### The density and mean nearest-neighbour distance of crystals that contain tungsten from calculation

Listed in the table are the density and mean nearest-neighbour distance of 11 crystals that contain tungsten, computed with LAK using the VASP 6.6.1 code. Unlike the other columns, the mean atomic mass needs no calculation of this kind, since it is fixed by the formula.

| crystal | structure | density (g/cm³) | mean atomic mass (u) | mean nearest-neighbour distance (Å) |
|---|---|---|---|---|
| VWCO | R3m | 10.4 | 65.7 | 2.11 |
| HfWO4 | P4/mmm | 11.3 | 71.1 | 2.15 |
| BaWO3 | cubic perovskite | 9.0 | 73.8 | 2.21 |
| WP | WC type | 12.2 | 107.4 | 2.47 |
| AlWMo2 | Ama2 | 10.6 | 100.7 | 2.58 |
| Ta3WSi2 | C2 | 13.5 | 130.5 | 2.58 |
| TiW2MoSi5 | Cm | 8.5 | 72.4 | 2.61 |
| WSiGe | Cmcm | 10.9 | 94.9 | 2.63 |
| Hf3WSi2 | C2 | 12.1 | 129.2 | 2.65 |
| TaW2 | Fmmm | 17.9 | 182.9 | 2.74 |
| W3Mo2 | I4/mmm | 15.2 | 148.7 | 2.76 |

The density is highest for TaW2 (17.9 g/cm³) and lowest for TiW2MoSi5 (8.5 g/cm³). If you sort the table by density, you will find that a higher density generally means a higher mean atomic mass. Look at VWCO and TiW2MoSi5 to see that the rule is not strict: VWCO has a higher density (10.4 g/cm³ against 8.5 g/cm³), but a lower mean atomic mass (65.7 u against 72.4 u). TiW2MoSi5 has the heavier atoms, yet it is less dense than VWCO. The reason lies in the volume: an atom in TiW2MoSi5 takes up 14.2 Å³, one in VWCO only 10.5 Å³. Since density is mean atomic mass over volume per atom, this difference in volume decides the comparison. Taking the mean density of the 3 crystals that contain oxygen gives 10.2 g/cm³, and the same mean for all the others gives 12.6 g/cm³.